### Calculated density of states near the Fermi level and maximum atomic spin moment for a set of crystals of two elements

For 10 crystals of two elements, the density of states near the Fermi level and maximum atomic spin moment listed in the table are results of calculations carried out with Quantum ESPRESSO at the LDA level.

| crystal | structure | DOS within 0.2 eV of the Fermi level (states/eV per atom) | max. spin moment of an atom (μB) |
|---|---|---|---|
| NiPt | WC type | 1.668 | 0.810 |
| Fe2Ni3 | R-3m | 1.642 | 0.416 |
| TiCu | CsCl type | 1.538 | 0.292 |
| VPd3 | Cu3Au type | 1.100 | 1.159 |
| NiO | rock salt | 0.887 | 0.001 |
| CoS2 | Pnnm | 0.876 | 0.002 |
| VTe2 | CdI2 type | 0.860 | 0.006 |
| MnS | rock salt | 0.779 | 3.183 |
| MnRh | CsCl type | 0.775 | 3.212 |
| VSe2 | CdI2 type | 0.752 | 0.001 |

The density of states near the Fermi level spans the range from 0.752 states/eV per atom for VSe2 to 1.668 states/eV per atom for NiPt. No consistent connection between the maximum atomic spin moment and the density of states near the Fermi level emerges from these data. A mean density of states near the Fermi level of 1.399 states/eV per atom is found for the 3 crystals that contain nickel, whereas the others reach an average of 0.954 states/eV per atom.